Ionisation energy and minimum direct gap for a set of films with (101) faces

The table lists 13 films with (101) faces. For each one it gives the ionisation energy and minimum direct gap. All values were calculated with PBEsol in GPAW 26.7.0.

| crystal | crystal structure | film | ionisation energy (eV) | minimum direct gap (eV) |
|---|---|---|---|---|
| Bi2TeO2(101) | – | 8 Å, Bi at the surface | 4.18 | 1.136 |
| InTe(101) | I4/mcm | 8.1 Å | 4.25 | 0.517 |
| Ba3Zn6As4P2(101) | – | 12 Å, P at the surface | 4.36 | 0.466 |
| BaZn2As2(101) | – | 8 Å, As at the surface | 4.47 | 0.620 |
| BaZn2AsP(101) | – | 8 Å, P at the surface | 4.48 | 0.762 |
| BaZn2P2(101) | I4/mmm | 7.6 Å | 4.61 | 0.713 |
| RbInTe2(101) | – | 8 Å, Rb at the surface | 4.62 | 1.502 |
| Pt3SeS2(101) | – | 9 Å, Se at the surface | 5.19 | 0.300 |
| TeO2(101) | P4_12_12 | 4.1 Å | 5.84 | 2.147 |
| Sc2BiSeBrO3(101) | – | 7 Å, Se at the surface | 6.24 | 2.909 |
| Sc2BiSBrO3(101) | – | 7 Å, S at the surface | 6.53 | 3.105 |
| BaSrCl4(101) | P4/mmm | 12.3 Å | 7.12 | 5.158 |
| SiO2(101) | rutile | 4.5 Å | 7.59 | 5.287 |

Sort the crystals by ionisation energy, and the minimum direct gap mostly climbs along with it. Pt3SeS2(101) and Bi2TeO2(101) go against the trend. The ionisation energy is 5.19 eV for Pt3SeS2(101) and 4.18 eV for Bi2TeO2(101). But the minimum direct gap is 0.300 eV for Pt3SeS2(101) and 1.136 eV for Bi2TeO2(101), so it is smaller for Pt3SeS2(101). The ionisation energy ranges from 4.18 eV for Bi2TeO2(101) up to 7.59 eV for SiO2(101). On average, the ionisation energy is 4.48 eV for the 4 crystals that contain zinc, and 5.73 eV for the others.